Transverse speed of sound and lattice parameter b for a set of crystals of space group P2/m that contain nitrogen

UPET calculations with PET-OMat-S gave the transverse speed of sound and lattice parameter b of the 9 crystals of space group P2/m that contain nitrogen in the table.

```
crystal,transverse speed of sound (km/s),b (Å)
NbCrMo2N4,4.822,2.8570
ScAl2In3N6,4.044,3.1799
HfTi2TaN4,3.652,3.1008
VCrW2N4,4.407,2.7901
Hf3Ti5N8,4.076,3.1010
ZrHfTi2N4,4.188,3.1374
HfTi2VN4,4.301,3.0621
Hf2TiCrN4,3.640,3.1387
HfTi2NbN4,4.031,3.0992
```

NbCrMo2N4 has the highest transverse speed of sound in the table (4.822 km/s), and Hf2TiCrN4 has the lowest transverse speed of sound (3.640 km/s). On the whole, the transverse speed of sound is lower for crystals whose lattice parameter b is larger. Not every pair fits. Although the lattice parameter b of ZrHfTi2N4 is larger than that of HfTi2NbN4 (3.1374 Å, 3.0992 Å), its transverse speed of sound, 4.188 km/s, is higher than the 4.031 km/s of HfTi2NbN4. Likewise, ScAl2In3N6 has a larger lattice parameter b than HfTi2TaN4 (3.1799 Å vs. 3.1008 Å), while its transverse speed of sound is higher (4.044 km/s vs. 3.652 km/s). Going down the group in HfTi2VN4 4.301 km/s, HfTi2NbN4 4.031 km/s, HfTi2TaN4 3.652 km/s, each substitution decreases the transverse speed of sound.

Calculations of this kind do not show whether all of these crystals can be made. Some exist only on paper.